**Calculated values of mean nearest-neighbour distance and density across crystals of space group C2**

Using SevenNet at the SevenNet-0+D3(BJ) level, we calculated the mean nearest-neighbour distance and density of 14 crystals of space group C2. The results are tabulated below. The mean atomic mass is derived from the formula alone and is included for reference. These results say nothing about whether every crystal listed can actually be made. Some are known only as calculated structures.

```
crystal,mean atomic mass (u),mean nearest-neighbour distance (Å),density (g/cm³)
SnSiO4,35.1,1.70,3.3
Cs2GePbO4,76.2,2.18,5.3
MgZn5O6,37.3,1.98,5.1
K2GePbO4,52.8,2.08,5.0
Ga3AsP2O12,29.9,1.64,3.7
Si2SnO6,30.1,1.67,3.6
ZnCdP2S6,43.2,2.15,3.5
Si2GeO6,25.0,1.64,3.2
MgZn2Cd3O6,49.0,2.05,5.7
MgZn4CdO6,41.2,2.00,5.3
SiO2,20.0,1.62,1.9
In4SeS5,69.9,2.56,5.1
RbLiMn3O6,32.1,2.02,4.2
NaLiMn3O6,26.4,1.99,4.0
```

In terms of density, the extremes are MgZn2Cd3O6 (5.7 g/cm³) and SiO2 (1.9 g/cm³). Crystals with a higher mean atomic mass generally have a higher density as well, although the trend is not without exceptions. For SnSiO4 and NaLiMn3O6 the pattern is reversed: SnSiO4 has the higher mean atomic mass (35.1 u vs 26.4 u) but the lower density (3.3 g/cm³ vs 4.0 g/cm³). The heavier atoms of SnSiO4 are outweighed by the space they occupy: the volume per atom is 17.53 Å³ for SnSiO4 and 10.97 Å³ for NaLiMn3O6. This is why SnSiO4 is less dense than NaLiMn3O6. The comparison of ZnCdP2S6 with RbLiMn3O6 also runs counter to the trend. With 43.2 u, ZnCdP2S6 has the higher mean atomic mass (the value for RbLiMn3O6 is 32.1 u), but its density of 3.5 g/cm³ is lower than the 4.2 g/cm³ obtained for RbLiMn3O6. Density is the mean atomic mass divided by the volume per atom, so ZnCdP2S6 can be less dense than RbLiMn3O6 despite its heavier atoms. Each atom of ZnCdP2S6 occupies 20.37 Å³, compared with 12.74 Å³ for RbLiMn3O6. The 4 crystals that contain silicon have a mean density of 3.0 g/cm³, compared with 4.7 g/cm³ for the rest.